## Mean nearest-neighbour distance and Young's modulus of crystals of the Cu3Au type that contain iridium

This table contains calculated values of mean nearest-neighbour distance and Young's modulus for 7 crystals of the Cu3Au type that contain iridium. The calculations used r2SCAN and were carried out in VASP 6.6.1.

```
crystal	mean nearest-neighbour distance (Å)	Young's modulus (GPa)
CoIr3	2.664	519
NbIr3	2.761	539
ScIr3	2.777	321
ZrIr3	2.800	415
Pd3Ir	2.750	242
HfIr3	2.788	429
TaIr3	2.761	554
```

The highest Young's modulus in the table belongs to TaIr3 (554 GPa), the lowest to Pd3Ir (242 GPa). Sorting the entries by mean nearest-neighbour distance does not produce any recognizable order in Young's modulus.